# Elastic constant C11 and longitudinal speed of sound for a set of crystals that contain sulfur

This table summarizes calculated values of elastic constant C11 and longitudinal speed of sound for 11 crystals that contain sulfur. Each value comes from PET-OMat-S, as implemented in UPET.

| crystal | C11 (GPa) | longitudinal speed of sound (km/s) |
|---|---|---|
| Na8SeS3 (Pm-3m) | 42 | 4.514 |
| MgCd4SeS4 (R3m) | 75 | 4.151 |
| ZnCdSeS (P3m1) | 76 | 4.072 |
| Mg3SeS2 (I-4m2) | 79 | 5.477 |
| Cd5Hg2S7 (R3m) | 82 | 3.765 |
| Sr2MnS4 (I4/mmm) | 84 | 4.685 |
| Zn2InCuS4 (I-42m) | 91 | 4.975 |
| CsOs2S6 (Fd-3m) | 102 | 4.532 |
| NaZrS2 (R3m) | 112 | 5.190 |
| Zn2BeSeS2 (P3m1) | 117 | 5.334 |
| Hf6FeTeS (P-6) | 170 | 3.918 |

For these crystals, the elastic constant C11 and the longitudinal speed of sound appear to vary independently of one another. Among these crystals, Mg3SeS2 has the highest longitudinal speed of sound, at 5.477 km/s, while Cd5Hg2S7 has the lowest, at 3.765 km/s.

The calculations leave open whether all of these crystals can be made. Several exist, so far, only on paper.